Collected below are 15 crystals that contain silver and their elastic constant C13, minimum direct gap, Young's modulus and bulk modulus, each value the result of a PBEsol calculation in VASP.

| crystal | C13 (GPa) | minimum direct gap (eV) | Young's modulus (GPa) | bulk modulus (GPa) |
|---|---|---|---|---|
| Hf2AgN3 (R-3m) | 102.8 | 1.9 | 142 | 189.5 |
| LuZnAgP2 (P3m1) | 62.5 | 0.8 | 118 | 98.3 |
| YAgO2 (R-3m) | 83.1 | 3.0 | 85 | 117.3 |
| CaAgTeF (P4/nmm) | 45.3 | 1.3 | 69 | 60.1 |
| SrAgTeF (P4/nmm) | 42.5 | 1.3 | 61 | 53.5 |
| GaInAg2S4 (I-4) | 59.4 | 0.6 | 51 | 67.3 |
| LiAgF2 (R-3m) | 32.8 | 3.1 | 42 | 66.9 |
| CuAg2PS4 (I-4) | 65.7 | 1.2 | 33 | 75.6 |
| HfBeAg2S4 (I-42m) | 64.2 | 1.8 | 32 | 74.0 |
| NaAgBr2 (R-3m) | 26.0 | 2.1 | 29 | 32.7 |
| Cs2YAgCl6 (P4/mmm) | 10.4 | 2.4 | 27 | 22.0 |
| CuAgBrCl (P3m1) | 41.0 | 0.3 | 19 | 43.4 |
| K2AgI3 (P-3m1) | 15.4 | 2.4 | 12 | 19.6 |
| Cs3AgO (P6_3/mmc) | 1.7 | 1.5 | 10 | 7.9 |
| AlAgCl4 (P-42c) | 9.0 | 3.6 | 7 | 7.9 |

On average, the bulk modulus comes to 24.4 GPa for the 3 crystals that contain chlorine, and to 71.9 GPa for the rest. By and large, the higher the bulk modulus, the higher the elastic constant C13. Not every pair fits. With a bulk modulus of 66.9 GPa, LiAgF2 is ahead of SrAgTeF at 53.5 GPa, but its elastic constant C13 of 32.8 GPa is lower than the 42.5 GPa of SrAgTeF.